UPET calculations with PET-OMat-S gave the volume per atom, formation energy and density of the 11 crystals with the Heusler structure in the table. The mean atomic mass is not a calculated result but follows from the formula.

```
crystal  volume per atom (Å³)  formation energy (eV/atom)  density (g/cm³)  mean atomic mass (u)
Mn2CrSi                  11.1                      -0.361              7.1                    47
TmInCu2                  17.7                      -0.329              9.6                   103
TmInAg2                  20.9                      -0.350              9.9                   125
NbMn2Al                  13.6                      -0.282              7.0                    57
Cu2AgGe                  14.6                       0.099              8.7                    77
TiCo2Sn                  14.1                      -0.382              8.4                    71
TmInAu2                  20.7                      -0.702             13.6                   169
MnAlRu2                  13.2                      -0.397              8.9                    71
TiNi2Ag                  13.6                      -0.134              8.3                    68
LiCo2Ge                  11.0                      -0.216              7.4                    49
AlRu2Mo                  14.2                      -0.307              9.5                    81
```

The volume per atom is largest for TmInAg2 (20.9 Å³) and smallest for LiCo2Ge (11.0 Å³). Sorting by mean atomic mass roughly sorts by volume per atom as well, with larger volumes per atom mostly among crystals of higher mean atomic mass. Not every pair fits. Although the mean atomic mass of MnAlRu2 is higher than that of NbMn2Al (71 u, 57 u), its volume per atom, 13.2 Å³, is smaller than the 13.6 Å³ of NbMn2Al. Down the group, the volume per atom shows no steady trend: TmInCu2 17.7 Å³, TmInAg2 20.9 Å³, TmInAu2 20.7 Å³.